The table lists the calculated substitution energy and maximum atomic spin moment of 10 point defects in crystals that contain germanium. All values were obtained with HSE06 in the unnamed code.

| crystal | crystal structure | defect | substitution energy (eV) | max. spin moment of an atom (μB) |
|---|---|---|---|---|
| GeS2 | I-42d | In-doped, cell of 48 atoms | 1.26 | 0.1 |
| Ge3N4 | P6_3/m | Au-doped, cell of 42 atoms | 7.75 | 0.4 |
| Sc2Ge2O7 | C2/m | B-doped, cell of 33 atoms | 1.11 | 0.6 |
| GeSe2 | I-42d | I-doped, cell of 48 atoms | 1.30 | 0.1 |
| GeO2 | P4_2/mnm | Rh-doped, cell of 48 atoms | 2.96 | 0.6 |
| ZnAg2GeSe4 | I-4 | Cl-doped, cell of 32 atoms | 0.26 | 0.2 |
| MgGeN2 | Pna2_1 | Si-doped, cell of 32 atoms | -2.41 | 0.3 |
| Ni2Ge | P6_3/mmc | Fe-doped, cell of 36 atoms | 0.97 | 2.7 |
| BaGeB2O6 | R-3 | P-doped, cell of 40 atoms | 6.88 | 0.3 |
| CdGeP2 | I-42d | V-doped, cell of 32 atoms | -0.21 | 1.1 |

The substitution energy and the maximum atomic spin moment appear unrelated in these data. The defects are neutral, and their energies are for atoms exchanged with the pure elements.